# Computed values: ionisation energy, electron affinity and band gap of films that contain zinc

GPAW 26.7.0 was used with HSE06@PBE to calculate the ionisation energy, electron affinity and band gap of 11 films that contain zinc. The table gives the results. The structures used here come from an earlier relaxation with PBEsol.

```
crystal          crystal structure                     film  ionisation energy (eV)  electron affinity (eV)  band gap (eV)
ZnP2(001)                 P4_12_12                    9.2 Å                    5.51                   3.379            2.1
ZnCdSe2(11-20)                 R3m                    8.3 Å                    6.32                   3.850            2.5
Mg3ZnO4(110)                     –  12 Å, Zn at the surface                    7.14                   4.202            2.9
MgZn2Te3(11-20)               P3m1                    4.4 Å                    6.05                   2.721            3.3
Zn3HgS4(11-20)                P3m1                    5.8 Å                    6.77                   3.584            3.2
Zn3Te2Se(10-10)                  –  11 Å, Se at the surface                    5.92                   3.498            2.4
Zn2TeS(11-20)                 P3m1                    8.1 Å                    5.98                   3.128            2.9
ZnCd2SeS2(010)                Imm2                   18.2 Å                    6.38                   4.107            2.3
Zn2SeS(010)                     Cm                    9.7 Å                    6.57                   3.372            3.2
ZnSiO3(100)                   C2/m                   17.6 Å                    7.74                   4.414            3.3
MgZn2O3(010)                  Imm2                   14.5 Å                    7.66                   4.315            3.3
```

The electron affinity is largest for ZnSiO3(100) and smallest for MgZn2Te3(11-20). The values are 4.414 eV and 2.721 eV. Crystals with a higher ionisation energy mostly have a larger electron affinity as well.

MgZn2Te3(11-20) is an exception. Its ionisation energy is higher than that of ZnP2(001), 6.05 eV against 5.51 eV. Yet its electron affinity is smaller, 2.721 eV against 3.379 eV. The mean electron affinity is 4.310 eV for the 3 crystals that contain oxygen. It is 3.455 eV for the remaining ones.